Here are 10 nitrogen interstitials with their maximum shift of a host atom and maximum atomic spin moment, all calculated with PBEsol in VASP 6.6.1.

```json
[
  {"crystal": "Ge2SiN4", "crystal structure": "Cc", "defect": "N interstitial, cell of 29 atoms", "max. shift of a host atom (Å)": 0.898, "max. spin moment of an atom (μB)": 0.31},
  {"crystal": "Hf2SN2", "crystal structure": "Immm", "defect": "N interstitial, cell of 26 atoms", "max. shift of a host atom (Å)": 0.973, "max. spin moment of an atom (μB)": 0.26},
  {"crystal": "Si3Ge3N8", "crystal structure": "R3", "defect": "N interstitial, cell of 29 atoms", "max. shift of a host atom (Å)": 0.692, "max. spin moment of an atom (μB)": 0.30},
  {"crystal": "ScAlInN3", "crystal structure": "P3m1", "defect": "N interstitial, cell of 49 atoms", "max. shift of a host atom (Å)": 0.717, "max. spin moment of an atom (μB)": 0.34},
  {"crystal": "ScAl2In3N6", "crystal structure": "Cm", "defect": "N interstitial, cell of 37 atoms", "max. shift of a host atom (Å)": 0.501, "max. spin moment of an atom (μB)": 0.37},
  {"crystal": "Na5NiSO2", "crystal structure": "P4/mmm", "defect": "N interstitial, cell of 37 atoms", "max. shift of a host atom (Å)": 0.959, "max. spin moment of an atom (μB)": 1.06},
  {"crystal": "La2NCl3", "crystal structure": "Ibam", "defect": "N interstitial, cell of 25 atoms", "max. shift of a host atom (Å)": 1.135, "max. spin moment of an atom (μB)": 0.26},
  {"crystal": "Fe3Ge", "crystal structure": "Cu3Au type", "defect": "N interstitial, cell of 33 atoms", "max. shift of a host atom (Å)": 0.059, "max. spin moment of an atom (μB)": 2.15},
  {"crystal": "TiCrC2", "crystal structure": "R-3m", "defect": "N interstitial, cell of 29 atoms", "max. shift of a host atom (Å)": 0.483, "max. spin moment of an atom (μB)": 0.95},
  {"crystal": "AlBN2", "crystal structure": "Pm", "defect": "N interstitial, cell of 33 atoms", "max. shift of a host atom (Å)": 0.862, "max. spin moment of an atom (μB)": 0.32}
]
```

As a rule, though not a strict one, a crystal with a larger maximum shift of a host atom has a smaller maximum atomic spin moment. The N interstitial in Na5NiSO2 and the N interstitial in Si3Ge3N8 go against this: the N interstitial in Na5NiSO2 has the larger maximum shift of a host atom (0.959 Å against 0.692 Å), yet its maximum atomic spin moment is larger, 1.06 μB against 0.30 μB. The N interstitial in Hf2SN2 and the N interstitial in Na5NiSO2 have nearly the same maximum shift of a host atom, 0.973 Å and 0.959 Å, but their maximum atomic spin moment differs clearly: 0.26 μB against 1.06 μB. Of the crystals in the table, 7 contain nitrogen. Their mean maximum atomic spin moment is 0.31 μB, against 1.39 μB for the others.